This table lists 9 crystals of four elements. For each one it gives the elastic constant C13, density, Young's modulus and elastic constant C11. All values were calculated with SevenNet-l3i5 in SevenNet.

```
crystal     structure  C13 (GPa)  density (g/cm³)  Young's modulus (GPa)  C11 (GPa)
BaGa2Si2O8        P-3      49.70             3.75                   83.1      140.2
ZrNbSi2O8       I-4m2     151.08             4.60                  222.2      339.4
CdGeAsP           R3m      27.06             4.71                   44.5       69.7
Ga2In2Sb3P        R3m      21.76             5.20                   46.8       61.1
AlGaIn2Se6         R3      39.57             5.49                   34.6       88.3
LaVSO2         P4/mmm      74.09             5.64                  116.5      230.7
AlIn2Cu3O6      P-3m1     107.94             5.87                  113.0      173.1
Sr2HfTiO6        P4mm      81.02             6.17                  200.4      277.4
Hf2SiGeO8         I-4     147.48             7.93                  238.5      385.8
```

Put the Young's modulus next to the elastic constant C11. Mostly, when one goes up, so does the other. But look at Ga2In2Sb3P and AlGaIn2Se6. Ga2In2Sb3P has the higher Young's modulus, 46.8 GPa against 34.6 GPa. Yet its elastic constant C11 is lower: 61.1 GPa against 88.3 GPa. The Young's modulus runs from 34.6 GPa for AlGaIn2Se6 up to 238.5 GPa for Hf2SiGeO8. Average the Young's modulus over the 6 crystals that contain oxygen. You get 162.3 GPa. Over the rest, 42.0 GPa. One thing to keep in mind. These calculations do not tell us whether every one of these crystals can be made. Some exist only on paper.